Calculated band gaps for crystals of space group P31m

The following table covers 8 crystals of space group P31m and gives their band gaps as calculated with HSE06@PBE in GPAW 26.7.0. The crystal structures come from an earlier relaxation with PBE. The mean atomic mass does not come from the calculations. It follows directly from the formula.

| crystal | band gap (eV) | mean atomic mass (u) |
|---|---|---|
| Mg2Zn3SnSe3S3 | 1.43 | 58 |
| AlGa2B3P3N3 | 1.54 | 28 |
| GaB5P6 | 1.70 | 26 |
| Al2GaB3P3N3 | 1.82 | 24 |
| Ga6PN5 | 2.22 | 43 |
| Na2SO | 2.36 | 24 |
| MgZn5O6 | 2.86 | 37 |
| Si5PbC6 | 2.97 | 35 |

The mean atomic mass gives no useful indication of the band gap here.